Below are volume per atom, bulk modulus and Young's modulus of 12 crystals that contain arsenic. The values come from PET-MAD-S 1.6 calculations run in UPET.

```
crystal	volume per atom (Å³)	bulk modulus (GPa)	Young's modulus (GPa)
Na3Li3As2 (P3m1)	20.7	26.1	18
In3SbAsN (P3m1)	25.5	60.4	57
Al3InSb2As2 (Pmm2)	27.4	55.8	75
Al8Sb4AsP3 (I-4m2)	25.1	61.5	88
Ga8Sb3As2P3 (P3m1)	24.0	61.9	95
Al3Ga3AsP5 (Pmm2)	20.8	76.3	116
Al2BAs2P (I-4m2)	19.0	85.5	142
Hf3As4 (C2/m)	21.5	86.5	152
TaMoAs2 (P2_1/m)	17.1	137.2	172
AlGa3In4AsN7 (Pm)	14.4	142.6	176
Ga5BAs2N4 (P3m1)	13.4	139.6	190
AlB2AsP2 (P3m1)	15.1	110.5	207
```

- At the top of the bulk modulus range is AlGa3In4AsN7 with 142.6 GPa. At the bottom is Na3Li3As2 with 26.1 GPa.
- In most pairs of crystals, the one with the higher Young's modulus also has the higher bulk modulus.
- An exception: AlB2AsP2 has a higher Young's modulus than AlGa3In4AsN7 (207 GPa, 176 GPa), while its bulk modulus of 110.5 GPa is lower than the 142.6 GPa of AlGa3In4AsN7.